Using MACE-MPA-0+D3(BJ) in MACE, we calculated the density, formation energy and volume per atom of 7 crystals that contain oxygen, and the results are collected in the table below. The mean atomic mass needs no calculation of this kind, as it follows from the formula alone.

| crystal | density (g/cm³) | formation energy (eV/atom) | mean atomic mass (u) | volume per atom (Å³) |
|---|---|---|---|---|
| BiBrO (P4/nmm) | 8.178 | -1.46 | 101.63 | 20.64 |
| CsNaSeO4 (P-3m1) | 4.009 | -1.52 | 42.70 | 17.68 |
| GeO2 (P3_221) | 4.205 | -1.83 | 34.88 | 13.77 |
| SnO2 (rutile) | 6.766 | -1.94 | 50.24 | 12.33 |
| Si2SnO6 (C222) | 3.079 | -2.47 | 30.10 | 16.23 |
| TiTaAlO6 (P4_2nm) | 6.231 | -3.15 | 39.09 | 10.42 |
| HfTiO4 (I4_1md) | 6.989 | -3.47 | 48.39 | 11.50 |

BiBrO has the largest volume per atom in the table, 20.64 Å³, and TiTaAlO6 the smallest volume per atom, 10.42 Å³. As a loose trend, the volume per atom is larger in those crystals whose formation energy is higher. The trend is not without exceptions. The formation energy of GeO2 is higher than that of Si2SnO6, -1.83 eV/atom compared with -2.47 eV/atom, but the volume per atom of GeO2 is smaller: 13.77 Å³ against 16.23 Å³.